### Log entry: transverse speed of sound, volume per atom and elastic constant C12 of crystals of two elements

The table holds 9 crystals of two elements with their transverse speed of sound, volume per atom and elastic constant C12, all calculated with LDA using GPAW 26.7.0.

```
crystal   structure  transverse speed of sound (km/s)  volume per atom (Å³)  C12 (GPa)
WSe3      ReO3 type                               2.3                28.554      33.22
InP        wurtzite                               2.6                24.569      52.81
ZnS        wurtzite                               2.9                18.483      66.23
MgO       rock salt                               6.1                 9.018      96.34
Al3Rh    Cu3Au type                               3.1                13.918     118.30
TiC       rock salt                               6.2                 9.694     129.95
NbIr         P4/mmm                               2.8                15.204     146.61
CdAu3    Cu3Au type                               1.2                17.149     155.60
TiOs      CsCl type                               3.2                14.004     164.96
```

WSe3 has the largest volume per atom in the table (28.554 Å³), and MgO has the smallest volume per atom (9.018 Å³). On the whole the transverse speed of sound falls as the volume per atom rises, with some exceptions. InP and CdAu3 do not fit the trend: volume per atom 24.569 Å³ against 17.149 Å³, yet transverse speed of sound 2.6 km/s against 1.2 km/s, so the transverse speed of sound of InP is higher.